Here are 18 crystals of space group Cm with their effective electron mass, band gap and formation energy. The values come from PBEsol calculations run in GPAW.

```
crystal	electron mass (mₑ)	band gap (eV)	formation energy (eV/atom)
Al4In8SbAsP10	0.09	0.7	-0.2896
Mg3In2GeO8	0.28	1.8	-2.1344
LaAs3O8	1.36	2.0	-1.5808
Sc3InO6	0.63	3.5	-3.0579
HgPb5Te5S	0.30	0.7	-0.2321
MnCdTe2	1.19	0.9	-0.1378
YScInN3	0.36	1.0	-1.2124
Mg3Cd3Te5Se	0.13	1.4	-0.6363
Cd6SeS5	0.10	0.9	-0.6260
ZrTi3SO7	1.64	1.8	-2.8378
AlInB6N8	0.61	1.9	-0.7836
Mg6BiAs3	0.06	0.4	-0.4902
MgZn3CdO5	0.15	0.7	-1.5930
ZnCd4Te5	0.06	0.7	-0.3804
Lu2HfSiO7	0.44	4.3	-3.3189
Zn10TeSe8S	0.10	0.9	-0.6446
Ba3Al2SnO8	0.44	1.9	-2.5500
Sc2Al3InN6	0.56	1.7	-1.2128
```

Averaged over the 3 crystals that contain zinc, the effective electron mass is 0.10 mₑ, compared with 0.55 mₑ for the others. Going up in effective electron mass, the band gap mostly goes up as well: a larger effective electron mass tends to come with a larger band gap. MnCdTe2 and Mg3In2GeO8 go against it. The effective electron mass of MnCdTe2 is larger than that of Mg3In2GeO8 (1.19 mₑ and 0.28 mₑ), but the band gap of MnCdTe2 is smaller: 0.9 eV compared with 1.8 eV.